### Crystals of two elements, calculated elastic constant C33, elastic constant C13, maximum zone-centre phonon frequency without LO shift and bulk modulus

The table below holds elastic constant C33, elastic constant C13, maximum zone-centre phonon frequency without LO shift and bulk modulus for 9 crystals of two elements. All values were calculated with PET-OMAD-S using UPET.

```json
[
  {"crystal": "Cr2B", "structure": "I4/mcm", "C33 (GPa)": 432.6, "C13 (GPa)": 183.0, "max. phonon at Γ, no LO shift (cm⁻¹)": 628.5, "bulk modulus (GPa)": 267},
  {"crystal": "B6Bi", "structure": "R-3m", "C33 (GPa)": 313.6, "C13 (GPa)": 38.5, "max. phonon at Γ, no LO shift (cm⁻¹)": 966.9, "bulk modulus (GPa)": 152},
  {"crystal": "Ta2Co", "structure": "I4/mcm", "C33 (GPa)": 306.4, "C13 (GPa)": 145.8, "max. phonon at Γ, no LO shift (cm⁻¹)": 288.8, "bulk modulus (GPa)": 207},
  {"crystal": "ScAu2", "structure": "I4/mmm", "C33 (GPa)": 244.8, "C13 (GPa)": 92.1, "max. phonon at Γ, no LO shift (cm⁻¹)": 221.6, "bulk modulus (GPa)": 129},
  {"crystal": "Al4Pt", "structure": "I4/mmm", "C33 (GPa)": 179.0, "C13 (GPa)": 70.9, "max. phonon at Γ, no LO shift (cm⁻¹)": 310.2, "bulk modulus (GPa)": 101},
  {"crystal": "Si7Sn3", "structure": "I-4m2", "C33 (GPa)": 99.8, "C13 (GPa)": 53.9, "max. phonon at Γ, no LO shift (cm⁻¹)": 465.4, "bulk modulus (GPa)": 69},
  {"crystal": "TaTe4", "structure": "P4/mcc", "C33 (GPa)": 84.2, "C13 (GPa)": 9.7, "max. phonon at Γ, no LO shift (cm⁻¹)": 181.6, "bulk modulus (GPa)": 34},
  {"crystal": "BaS3", "structure": "P-42_1m", "C33 (GPa)": 65.8, "C13 (GPa)": 23.2, "max. phonon at Γ, no LO shift (cm⁻¹)": 460.3, "bulk modulus (GPa)": 40},
  {"crystal": "KNa2", "structure": "P6_3/mmc", "C33 (GPa)": 8.7, "C13 (GPa)": 4.8, "max. phonon at Γ, no LO shift (cm⁻¹)": 138.3, "bulk modulus (GPa)": 6}
]
```

Where the elastic constant C33 is higher, the bulk modulus is mostly higher too. B6Bi and Ta2Co go against the trend. Elastic constant C33: 313.6 GPa and 306.4 GPa. Bulk modulus: 152 GPa and 207 GPa, so the bulk modulus of B6Bi is lower. Cr2B has the highest bulk modulus in the table, 267 GPa. KNa2 has the lowest, 6 GPa.